Below are SevenNet-l3i5 values of longitudinal speed of sound, maximum zone-centre phonon frequency without LO shift and Young's modulus for 12 crystals that contain scandium, obtained with SevenNet.

```
crystal	structure	longitudinal speed of sound (km/s)	max. phonon at Γ, no LO shift (cm⁻¹)	Young's modulus (GPa)
Sc6AlN7	C2/m	9.582	667.2	335.4
Sc4InN5	Immm	8.227	607.7	289.5
Sc2Al2InN5	C2/m	7.875	697.2	249.3
Sc2AlGaO6	P-6m2	8.376	686.5	222.7
Y2ScAlO6	P-6m2	7.590	766.1	183.2
LuScAl2O6	P2_1/c	6.541	799.1	172.1
La2LuScO6	P-6m2	5.727	594.1	148.4
ScZnInO4	R3m	6.281	585.7	134.9
LaScO3	R32	6.094	558.8	132.4
ScTaPb2O6	Amm2	4.252	709.2	109.1
Sc2CoMoO6	C2/m	5.213	620.0	93.3
ScAlCdTe4	I-4	2.795	299.2	27.7
```

Longitudinal speed of sound and Young's modulus tend to increase together across the table. The trend does not hold for Sc2AlGaO6 and Sc4InN5: with a higher longitudinal speed of sound (8.376 km/s against 8.227 km/s), Sc2AlGaO6 has a lower Young's modulus (222.7 GPa against 289.5 GPa). The mean longitudinal speed of sound is 8.561 km/s for the 3 crystals that contain nitrogen and 5.874 km/s for all others.